Calculated effective electron mass, volume per atom, minimum direct gap and formation energy of crystals of four elements

This table brings together 16 crystals of four elements and reports their effective electron mass, volume per atom, minimum direct gap and formation energy, which we compute with PBEsol in VASP 6.6.1.

| crystal | structure | electron mass (mₑ) | volume per atom (Å³) | minimum direct gap (eV) | formation energy (eV/atom) |
|---|---|---|---|---|---|
| YAlGa2N4 | C2/m | 0.34 | 10.7 | 1.92 | −0.803 |
| Y2Al3GaN6 | Cm | 0.29 | 12.7 | 2.49 | −1.263 |
| MgZnCd3Te5 | R3m | 0.08 | 32.8 | 0.84 | −0.458 |
| Sc3Al3Ga2N8 | P3m1 | 0.30 | 12.1 | 2.75 | −1.315 |
| Lu2ScAlO6 | I4/m | 0.93 | 10.9 | 3.58 | −3.345 |
| MgGeAsN | P3m1 | 0.27 | 17.9 | 0.98 | −0.378 |
| Ca2HfGeO6 | P4/mmm | 0.35 | 12.1 | 2.76 | −2.831 |
| NbInS2O2 | P2_1 | 0.83 | 15.7 | 1.76 | −1.500 |
| LiTa2CuO6 | R3 | 0.82 | 10.7 | 1.14 | −2.437 |
| Mg4TeSe2S | Pmm2 | 0.21 | 26.8 | 1.90 | −1.144 |
| Sc3Al2GaN6 | P3m1 | 0.34 | 12.4 | 2.59 | −1.419 |
| Na2Li2TeO | R3m | 0.26 | 19.0 | 0.96 | −1.017 |
| Sn3TeSe4S | Cm | 0.27 | 26.4 | 0.64 | −0.305 |
| La2YSc3O9 | P3m1 | 1.79 | 12.9 | 3.11 | −3.449 |
| Hf2SiSnO8 | P-1 | 0.48 | 11.1 | 2.95 | −2.864 |
| Sr2NbSbO6 | I4/m | 0.47 | 14.1 | 1.16 | −2.556 |

As a rule, the crystals with the larger effective electron mass show the lower formation energy. Compare NbInS2O2 with Ca2HfGeO6: the effective electron mass of NbInS2O2, 0.83 mₑ, exceeds that of Ca2HfGeO6, 0.35 mₑ, yet the formation energy of NbInS2O2, −1.500 eV/atom, is higher than the −2.831 eV/atom of Ca2HfGeO6. A mean effective electron mass of 0.74 mₑ characterizes the 8 crystals that contain oxygen, while the remaining crystals average 0.26 mₑ. La2YSc3O9 has the largest effective electron mass in the table, 1.79 mₑ, and MgZnCd3Te5 the smallest, 0.08 mₑ.